## Table of change in volume per atom and distance to the site's neighbours: point defects in crystals that contain phosphorus

For 9 point defects in crystals that contain phosphorus we have calculated the change in volume per atom and distance to the site's neighbours with PBE, and the runs were done in VASP. The results are tabulated below.

```json
[
  {"crystal": "Al4Ga4P3N5", "crystal structure": "Pm", "defect": "20% C", "change in volume (%)": 0.55, "mean distance to neighbours (Å)": 2.02},
  {"crystal": "InBP2", "crystal structure": "R3m", "defect": "Se-doped, cell of 28 atoms", "change in volume (%)": 0.41, "mean distance to neighbours (Å)": 2.08},
  {"crystal": "NaMnP", "crystal structure": "P4/nmm", "defect": "12.5% S", "change in volume (%)": -0.25, "mean distance to neighbours (Å)": 2.29},
  {"crystal": "CsMn2P2", "crystal structure": "I4/mmm", "defect": "10% Cu", "change in volume (%)": -0.24, "mean distance to neighbours (Å)": 2.36},
  {"crystal": "Al5In2P7", "crystal structure": "R3m", "defect": "Zn-doped, cell of 42 atoms", "change in volume (%)": -0.18, "mean distance to neighbours (Å)": 2.42},
  {"crystal": "InPt5P", "crystal structure": "P4/mmm", "defect": "Ga-doped, cell of 28 atoms", "change in volume (%)": 0.92, "mean distance to neighbours (Å)": 2.53},
  {"crystal": "AlInSbP", "crystal structure": "P3m1", "defect": "25% Si", "change in volume (%)": 0.86, "mean distance to neighbours (Å)": 2.55},
  {"crystal": "AlIn2P3", "crystal structure": "P3m1", "defect": "Te-doped, cell of 24 atoms", "change in volume (%)": 3.67, "mean distance to neighbours (Å)": 2.86},
  {"crystal": "LiMgP", "crystal structure": "P-62m", "defect": "11.1% Te", "change in volume (%)": 4.69, "mean distance to neighbours (Å)": 2.89}
]
```

- The change in volume per atom is largest for LiMgP with 11.1% Te (4.69 %) and smallest for NaMnP with 12.5% S (-0.25 %).
- Taken across the table, the crystals with the larger change in volume per atom mostly show the larger distance to the site's neighbours too.
- Al4Ga4P3N5 with 20% C goes against this: its change in volume per atom is larger than that of CsMn2P2 with 10% Cu (0.55 % against -0.24 %), yet its distance to the site's neighbours is smaller (2.02 Å against 2.36 Å).